### Density, formation energy and mean nearest-neighbour distance of crystals that contain molybdenum

For 12 crystals that contain molybdenum, the density, formation energy and mean nearest-neighbour distance were calculated with PET-OMAD-S, using UPET. The values are given in the table below. The mean atomic mass in the table is not a result of the calculations but follows from the formula.

```
crystal     structure  density (g/cm³)  mean atomic mass (u)  formation energy (eV/atom)  mean nearest-neighbour distance (Å)
Ti2Al5Mo       P4/mmm            4.420                  40.8                       -0.31                               2.7233
TiMoCN         P4/mmm            7.188                  42.5                       -0.76                               2.1196
NbW2Mo           Imm2           14.428                 139.1                       -0.04                               2.7335
Ti2WMoSi8        C222            6.151                  50.0                       -0.58                               2.5037
ZrNb3Mo2N6       P3m1            8.446                  53.8                       -1.03                               2.1962
TiNbMo2Si8         Pm            5.557                  46.4                       -0.45                               2.5346
Nb3Mo4           C2/m            9.711                  94.6                       -0.11                               2.7230
RbMo3Te3       P6_3/m            6.579                 108.0                       -0.46                               2.8627
TaWMo2        Heusler           14.558                 139.2                       -0.12                               2.7422
ScGa2Mo          Pmm2            7.010                  70.1                       -0.23                               2.7453
Zr3MoC4          C2/m            7.267                  52.2                       -0.73                               2.2529
ZrMo2N3        P6_322            8.559                  54.2                       -0.95                               2.1958
```

The largest mean nearest-neighbour distance in the table is found for RbMo3Te3 (2.8627 Å), the smallest for TiMoCN (2.1196 Å). A higher formation energy tends to go with a larger mean nearest-neighbour distance in this table. This does not hold for Nb3Mo4 and RbMo3Te3. The formation energy of Nb3Mo4 is higher (-0.11 eV/atom against -0.46 eV/atom), but its mean nearest-neighbour distance is smaller (2.7230 Å against 2.8627 Å).